# Calculated gap between filled and empty levels, distance to the site's neighbours and change in volume per atom for a set of scandium-doped crystals

We report gap between filled and empty levels, distance to the site's neighbours and change in volume per atom of 6 scandium-doped crystals, all computed with PBE using VASP.

```
crystal,crystal structure,defect,gap between filled and empty levels (eV),mean distance to neighbours (Å),change in volume (%)
YAlO3,Imma,"Sc-doped, cell of 40 atoms",4.054,2.19,-0.6
Al3InN4,Pm,"Sc-doped, cell of 32 atoms",2.599,2.07,-0.7
CaF2,I4/mmm,"Sc-doped, +1% biaxial strain in the (001) plane, cell of 24 atoms",0.063,2.35,-1.0
HfO2,I4_1/amd,"Sc-doped, cell of 30 atoms",0.000,2.12,0.3
TiSiC2,P3m1,"Sc-doped, cell of 36 atoms",0.000,2.19,1.1
Ba2ZrSnO6,P4/mmm,"Sc-doped, cell of 40 atoms",0.000,2.13,0.0
```

Gap between filled and empty levels and change in volume per atom tend to move in opposite directions across the table. An exception is Sc-doped YAlO3: its gap between filled and empty levels is larger than that of Sc-doped CaF2 (4.054 eV against 0.063 eV), yet its change in volume per atom is larger (-0.6 % against -1.0 %).